Computed Young's modulus, volume per atom and Poisson's ratio of crystals that contain magnesium

Calculated with PET-OMat-S in UPET, the Young's modulus, volume per atom and Poisson's ratio of 13 crystals that contain magnesium are collected in the table below.

| crystal | structure | Young's modulus (GPa) | volume per atom (Å³) | Poisson's ratio |
|---|---|---|---|---|
| Mg2CrMoN4 | P-3m1 | 424 | 9.27 | 0.1943 |
| MgPbSeS | P4/mmm | 80 | 24.60 | 0.2530 |
| MgSiN2 | P3m1 | 213 | 11.10 | 0.2548 |
| Mg7Cd | P-6m2 | 50 | 22.27 | 0.2604 |
| MgZnGeSnN4 | P1 | 188 | 13.02 | 0.2666 |
| NaMgSb | P4/nmm | 36 | 27.96 | 0.2733 |
| MgPb3Se4 | Pm-3m | 66 | 28.24 | 0.2753 |
| MgZn2CdSe4 | P-42m | 56 | 25.93 | 0.3124 |
| Mg2Hg2GePb3As8 | C2 | 47 | 29.61 | 0.3181 |
| MgZnCd2Se4 | P1 | 48 | 27.51 | 0.3268 |
| Y4Mg2Ni2CuAg | Amm2 | 60 | 21.72 | 0.3381 |
| Mg2BeCd2HgSe6 | Pm | 45 | 26.64 | 0.3388 |
| Mg2SeS | P3m1 | 44 | 24.96 | 0.3502 |

With 0.3502, Mg2SeS has the highest Poisson's ratio listed, while Mg2CrMoN4 has the lowest at 0.1943. In most cases, the crystals whose Poisson's ratio is higher have a lower Young's modulus. Not every pair follows this. For Y4Mg2Ni2CuAg, the Poisson's ratio is higher than for NaMgSb (0.3381 against 0.2733), but the Young's modulus is higher (60 GPa against 36 GPa). The comparison of MgPb3Se4 with Mg7Cd gives one more exception. Here MgPb3Se4 shows the higher Poisson's ratio, 0.2753 against 0.2604, whereas its Young's modulus of 66 GPa is higher than the value of 50 GPa for Mg7Cd. The 3 crystals that contain nitrogen have a mean Poisson's ratio of 0.2386, the others one of 0.3046.

Whether every crystal listed here can actually be made is not settled by these calculations. Some are known only on paper.